**Table of maximum shift of a host atom and defect formation energy for silicon interstitials**

Each row holds one of 13 silicon interstitials. The columns give maximum shift of a host atom and defect formation energy. The values come from calculations with r2SCAN in the unnamed plane-wave code.

| crystal | crystal structure | defect | max. shift of a host atom (Å) | defect formation energy (eV) |
|---|---|---|---|---|
| Sr3CaSi8 | R32 | Si interstitial, cell of 25 atoms | 1.281 | 2.50 |
| BaSi2 | P4_332 | Si interstitial, cell of 25 atoms | 1.261 | 2.54 |
| CaSi2 | R-3m | Si interstitial, cell of 25 atoms | 1.348 | 2.55 |
| Co4NiSi10 | C2/m | Si interstitial, cell of 46 atoms | 2.057 | 2.82 |
| Si5GeSn2 | Cm | Si interstitial, cell of 33 atoms | 1.855 | 2.97 |
| TaSi4C5 | P3m1 | Si interstitial, cell of 41 atoms | 0.305 | 3.21 |
| Pt2SiGe | Pm | Si interstitial, cell of 33 atoms | 1.567 | 3.69 |
| Zr2HfTiSi4 | Pm | Si interstitial, cell of 33 atoms | 0.431 | 4.08 |
| Si | diamond | Si interstitial, cell of 55 atoms | 0.080 | 4.11 |
| CoNi3Si8 | Cmmm | Si interstitial, cell of 25 atoms | 0.267 | 5.17 |
| PtSi | Pnma | Si interstitial, cell of 33 atoms | 0.359 | 5.20 |
| HfSi | Pnma | Si interstitial, cell of 33 atoms | 0.315 | 6.44 |
| GeSiC2 | P3m1 | Si interstitial, cell of 37 atoms | 0.191 | 10.74 |

A larger maximum shift of a host atom mostly goes with a lower defect formation energy. This is a tendency, not a strict rule. Compare the Si interstitial in Co4NiSi10 with the Si interstitial in Sr3CaSi8. The maximum shift of a host atom of the Si interstitial in Co4NiSi10 is larger: 2.057 Å against 1.281 Å. The defect formation energy of the Si interstitial in Co4NiSi10 is higher: 2.82 eV against 2.50 eV. At 2.057 Å, the Si interstitial in Co4NiSi10 has the largest maximum shift of a host atom in the table. At the other end stands the Si interstitial in Si, with 0.080 Å. The defects are neutral. Their energies refer to atoms exchanged with the pure elements.